# Crystals of space group I-42m: mean nearest-neighbour distance, density and band gap

The mean nearest-neighbour distance, density and band gap in this table were calculated for 11 crystals of space group I-42m with WC. The calculations were run in SIESTA. It is common for WC to give band gaps that are smaller than measured ones.

| crystal | mean nearest-neighbour distance (Å) | density (g/cm³) | band gap (eV) |
|---|---|---|---|
| ZrHf2TiO8 | 1.9777 | 8.0 | 3.3 |
| NaLaPb2O6 | 2.2605 | 7.5 | 0.0 |
| Cs3TaO8 | 1.8988 | 5.4 | 3.1 |
| In2HgTe4 | 2.8342 | 6.5 | 0.3 |
| Rb3TaO8 | 1.8688 | 4.8 | 3.1 |
| Cu2HgSiSe4 | 2.3900 | 6.3 | 0.0 |
| K3TaO8 | 1.8416 | 4.0 | 3.1 |
| Zr3HfO8 | 2.0770 | 7.2 | 4.0 |
| HfZnAu2S4 | 2.3931 | 7.2 | 1.1 |
| Hf2TiSnO8 | 1.9808 | 8.3 | 1.9 |
| Au2HgSiTe4 | 2.6567 | 7.6 | 0.0 |

At 2.8342 Å, the mean nearest-neighbour distance of In2HgTe4 is the largest listed here. The smallest value, 1.8416 Å, is that of K3TaO8. Crystals with a larger mean nearest-neighbour distance mostly have a smaller band gap.

For Zr3HfO8 (mean nearest-neighbour distance 2.0770 Å, band gap 4.0 eV) and Cs3TaO8 (mean nearest-neighbour distance 1.8988 Å, band gap 3.1 eV), the tendency fails: the larger mean nearest-neighbour distance belongs to Zr3HfO8, yet its band gap is larger. A further case of this kind is ZrHf2TiO8 compared with Rb3TaO8. Although ZrHf2TiO8 has the larger mean nearest-neighbour distance of the two, at 1.9777 Å against 1.8688 Å, its band gap is larger, at 3.3 eV against 3.1 eV. The series K3TaO8 1.8416 Å, Rb3TaO8 1.8688 Å, Cs3TaO8 1.8988 Å replaces one element by the next heavier one in its group, and the mean nearest-neighbour distance increases each time.